**Computed data for crystals that contain oxygen: band gaps**

We calculated the band gaps of 11 crystals that contain oxygen with PBE in Quantum ESPRESSO. The table collects the results. Unlike the other columns, the mean atomic mass follows directly from the formula.

```
crystal,structure,band gap (eV),mean atomic mass (u)
YTiO3,P3m1,0.0,36.95
Rb6IClO2,P4/mmm,0.5,70.72
La2O3,P6/mmm,1.6,65.16
Sr2PbO3,Immm,0.0,71.74
LaScAl2O6,P3m1,3.0,33.38
Sr2ZrPbO6,P4/mmm,1.6,56.97
SiO2,P6_3/mmc,5.4,20.03
IrWO5,Amm2,0.0,65.15
Mg3SiO5,R3m,2.5,20.11
K2Al2SO3,R-3m,2.9,26.53
LiInO,P4_222,0.0,45.92
```

A higher mean atomic mass mostly goes with a smaller band gap. La2O3 runs against this tendency: its mean atomic mass is higher than that of YTiO3 (65.16 u vs. 36.95 u), but its band gap is larger (1.6 eV vs. 0.0 eV). The mean atomic mass of SiO2 (20.03 u) is close to that of Mg3SiO5 (20.11 u), whereas their band gap differs clearly, at 5.4 eV and 2.5 eV.